### Computed work function and density of states near the Fermi level for a set of films that contain zinc

Each row of the table is one of 11 films that contain zinc, with its work function and density of states near the Fermi level as obtained from LDA calculations in GPAW. The calculations start from structures that were relaxed earlier with PBE.

| crystal | crystal structure | film | work function (eV) | DOS within 0.2 eV of the Fermi level (states/eV per atom) |
|---|---|---|---|---|
| Li2Zn3Au(111) | – | 11 Å, Au at the surface | 4.71 | 0.3 |
| ZnAuGe2(010) | Pmn2_1 | 13.0 Å | 4.55 | 0.3 |
| LiZn(111) | – | 11 Å, Li at the surface | 2.94 | 0.4 |
| Li2Zn3Cd(111) | – | 11 Å, Cd at the surface | 4.26 | 0.4 |
| Li2Zn3Cu(111) | – | 11 Å, Cu at the surface | 4.58 | 0.4 |
| SrZnPdSi2(100) | I-4m2 | 8.5 Å | 4.04 | 0.4 |
| Ca2ZnSn(010) | Amm2 | 6.5 Å | 3.13 | 0.5 |
| ZnIn2(101) | I4/mcm | 4.3 Å | 4.25 | 0.6 |
| YZn2Cu3(110) | – | 7 Å, Zn at the surface | 4.46 | 0.6 |
| ZnNiSe2(11-20) | R-3m | 7.2 Å | 4.99 | 0.7 |
| ScZnPt6(111) | – | 9 Å, Zn at the surface | 5.39 | 0.9 |

At 5.39 eV, the work function of ScZnPt6(111) is the largest in this set, while LiZn(111) has the smallest work function, 2.94 eV. The values in the table do not show any clear tendency linking the density of states near the Fermi level with the work function.